# Films that contain aluminium: surface energy and mean nearest-neighbour distance

For 6 films that contain aluminium, the table gives the surface energy and mean nearest-neighbour distance as obtained from PET-MAD-S 1.6+D3(BJ) calculations carried out with UPET.

```
crystal          crystal structure    film  surface energy (J/m²)  mean nearest-neighbour distance (Å)
VAlC2(11-20)                   R3m   6.5 Å                    2.3                                1.852
InAlN2(11-20)                 P3m1   5.0 Å                    1.9                                1.895
AlP(10-10)                wurtzite  16.7 Å                    1.1                                2.331
AlGa5P6(010)                    Cm  17.3 Å                    1.0                                2.335
AlGa4As5(11-20)                R3m   6.0 Å                    0.9                                2.431
BaAl2Te4(100)                 I422  12.7 Å                    0.3                                2.758
```

If we rank the crystals by surface energy and then by mean nearest-neighbour distance, the one ranking is the exact reverse of the other. Of the crystals listed, BaAl2Te4(100) has the largest mean nearest-neighbour distance, 2.758 Å, and VAlC2(11-20) the smallest, 1.852 Å.